### Mean nearest-neighbour distance and surface energy of films that contain cobalt

Below, the mean nearest-neighbour distance and surface energy of 14 films that contain cobalt are shown. These values were obtained from SevenNet-0 calculations in SevenNet.

```
crystal        crystal structure    film  mean nearest-neighbour distance (Å)  surface energy (J/m²)
TiAlCoCu(110)               P4mm   4.0 Å                                2.403                  1.557
ScTaCo2(110)              P4/mmm  13.1 Å                                2.567                  1.295
CdCo2Si(110)              P4/mmm   7.9 Å                                2.435                  1.333
LiCoAs(001)               P4/nmm  18.2 Å                                2.442                  0.333
CoIr2(001)                  C2/c   8.6 Å                                2.606                  2.190
Al5CoNi4(110)             P4/mmm   6.0 Å                                2.438                  1.346
ZnCoSO(11-20)               P3m1   3.4 Å                                1.982                  0.320
FeCoNi(100)                 I4mm   6.1 Å                                2.436                  2.211
CoSe(10-10)            NiAs type   9.2 Å                                2.390                  0.314
CoNiSi2(010)              Pmc2_1   5.8 Å                                2.244                  2.830
CoNi2Cu(110)                Pmm2   6.0 Å                                2.435                  1.648
CoB(100)                    Pnma   5.2 Å                                1.945                  2.728
ScTaMnCo(110)               P4mm   8.6 Å                                2.560                  1.696
FeCo(100)                   Cmmm   4.2 Å                                2.478                  2.988
```

At the top of the range in surface energy stands FeCo(100), with 2.988 J/m². At the bottom stands CoSe(10-10), with 0.314 J/m². For these crystals, the surface energy cannot be told from the mean nearest-neighbour distance. No clear relation is found. Nearly equal mean nearest-neighbour distance does not mean equal surface energy here. TiAlCoCu(110) has 2.403 Å and 1.557 J/m². CoSe(10-10) has 2.390 Å and 0.314 J/m².